**Results for crystals of three elements: volume per atom, maximum atomic spin moment and formation energy**

We computed volume per atom, maximum atomic spin moment and formation energy with PBE in VASP for 10 crystals of three elements, and the table gives the results. The formula alone gives the mean atomic mass, so that column does not depend on the calculations.

```
crystal	structure	volume per atom (Å³)	max. spin moment of an atom (μB)	formation energy (eV/atom)	mean atomic mass (u)
SrNiBi4	Pmma	29.66	0.00	-0.159	163.71
La3Co3Sb4	I-43d	23.39	1.03	-0.647	108.06
CoPtGe3	Pnma	16.10	0.37	-0.221	94.38
ZrFe4Sb2	P4_2/mnm	16.01	2.12	-0.096	79.73
MnGa3Ru	P-4c2	16.14	3.21	-0.006	73.04
ZrGa4Co	Cmcm	16.08	0.00	-0.375	71.51
Mn3Ni8Pt	P4/mmm	11.83	3.38	-0.152	69.12
Ca3Ni4As4	I-43m	18.16	0.00	-0.691	59.52
Co3Cu2Si	P4_332	11.86	1.23	0.013	55.33
SrNi2Si4	Fddd	18.41	0.00	-0.276	45.34
```

The formation energy and the maximum atomic spin moment tend to go up together: where the formation energy is higher, the maximum atomic spin moment is mostly larger as well. Look at SrNiBi4 and La3Co3Sb4 to see that the rule is not strict: SrNiBi4 has a higher formation energy (-0.159 eV/atom against -0.647 eV/atom), but a smaller maximum atomic spin moment (0.00 μB against 1.03 μB).